**Point defects in crystals that contain oxygen: calculated maximum atomic spin moment and distance to the site's neighbours**

The table lists 15 point defects in crystals that contain oxygen with their maximum atomic spin moment and distance to the site's neighbours, calculated with optPBE-vdW in VASP 6.6.1.

| crystal | crystal structure | defect | max. spin moment of an atom (μB) | mean distance to neighbours (Å) |
|---|---|---|---|---|
| Li3PO4 | Pmn2_1 | N-doped, cell of 32 atoms | 0.5 | 1.625 |
| SiO2 | I-42d | 12.5% Fe | 3.1 | 1.788 |
| CaWO4 | I4_1/a | Nb-doped, cell of 24 atoms | 0.1 | 1.879 |
| WO3 | P4/nmm | Rh-doped, cell of 32 atoms | 0.9 | 1.905 |
| Y2ZnNiO6 | R-3 | Al-doped, cell of 40 atoms | 0.3 | 1.933 |
| BaFeO3 | P6_3/mmc | Mn-doped, cell of 30 atoms | 3.7 | 1.938 |
| InGaZnO4 | R3m | Cr-doped, cell of 28 atoms | 2.8 | 2.065 |
| CaSiO3 | cubic perovskite | Bi-doped, cell of 40 atoms | 0.3 | 2.067 |
| ScVO4 | I4_1/a | In-doped, cell of 24 atoms | 0.5 | 2.105 |
| MgO | rock salt | Co-doped, cell of 54 atoms | 2.5 | 2.150 |
| ZnO | wurtzite | Rh-doped, cell of 36 atoms | 2.1 | 2.151 |
| BaAl2O4 | P6_322 | 8.33% Pb | 0.2 | 2.166 |
| AlAgO2 | Pna2_1 | P-doped, cell of 32 atoms | 0.2 | 2.339 |
| La2O3 | P-3m1 | V-doped, cell of 45 atoms | 1.7 | 2.568 |
| SrO | rock salt | As-doped, cell of 32 atoms | 0.3 | 2.858 |

The maximum atomic spin moment and the distance to the site's neighbours vary here without a clear connection. As-doped SrO has the largest distance to the site's neighbours in the table, 2.858 Å, and N-doped Li3PO4 the smallest, 1.625 Å.